For 9 crystals of space group P-42m that contain nitrogen I calculated the elastic constant C33 and lattice parameter a with PBE, using VASP, and the following table sets out the results.

```
crystal	C33 (GPa)	a (Å)
ScAlIn2N4	172.94	4.87
Al2GaInN4	234.45	4.60
Sc2GaInN4	178.17	4.87
AlGaIn2N4	210.12	4.74
ScAlGa2N4	218.89	4.63
Y2GaInN4	147.19	5.09
YAl2InN4	209.46	4.72
GaInB2N4	430.01	4.10
ScAl2InN4	231.23	4.63
```

- The lattice parameter a ranges from 4.10 Å for GaInB2N4 up to 5.09 Å for Y2GaInN4.
- If I compare two crystals from the table, the one with the higher elastic constant C33 more often than not has the smaller lattice parameter a.
- Not every pair fits. For AlGaIn2N4 and YAl2InN4 the elastic constant C33 is 210.12 GPa and 209.46 GPa, the lattice parameter a 4.74 Å and 4.72 Å, so AlGaIn2N4 has the larger lattice parameter a in spite of its higher elastic constant C33.